We calculate the mean nearest-neighbour distance and elastic constant C33 of 9 crystals of space group I422 with MACE-MPA-0, using MACE 0.3.16, and collect the results below.

| crystal | mean nearest-neighbour distance (Å) | C33 (GPa) |
|---|---|---|
| Cr4BC | 2.137 | 539 |
| Co10B4TeC | 2.039 | 370 |
| Ta4NiRu | 2.624 | 343 |
| SrCaO4 | 1.864 | 228 |
| ZnAl4Ni | 2.544 | 194 |
| Al4CuRu | 2.554 | 192 |
| In4CuAg | 2.878 | 75 |
| LiIn4Cu | 2.848 | 55 |
| Na4MgAu | 3.103 | 39 |

A larger mean nearest-neighbour distance usually goes with a lower elastic constant C33 in this set. Cr4BC and SrCaO4 go the other way. Cr4BC has the larger mean nearest-neighbour distance, 2.137 Å against 1.864 Å, and still its elastic constant C33 is higher, 539 GPa against 228 GPa. At 3.103 Å, the mean nearest-neighbour distance of Na4MgAu is the largest in the set. SrCaO4 has the smallest, 1.864 Å.